# Change in volume per atom and distance to the site's neighbours in a set of point defects in crystals that contain gallium

This section reports calculated change in volume per atom and distance to the site's neighbours for 6 point defects in crystals that contain gallium. All values come from vdW-DF3-opt1 calculations carried out in Quantum ESPRESSO.

| crystal | crystal structure | defect | change in volume (%) | mean distance to neighbours (Å) |
|---|---|---|---|---|
| Ga2TeSe2 | I4_1md | Sn-doped, cell of 40 atoms | 0.82 | 2.80 |
| Al4Ga2P3N3 | P3m1 | In-doped, cell of 48 atoms | 0.98 | 2.43 |
| GaInO3 | P6_3/mmc | 25% Pb | 3.04 | 2.31 |
| ZnGa2O4 | spinel | Bi-doped, cell of 28 atoms | 6.71 | 2.20 |
| InGaZnO4 | R3m | Se-doped, cell of 28 atoms | 0.59 | 2.17 |
| Ti2GaC | P6_3/mmc | B-doped, cell of 32 atoms | 0.87 | 2.15 |

There is no evident trend linking the change in volume per atom to the distance to the site's neighbours across these entries.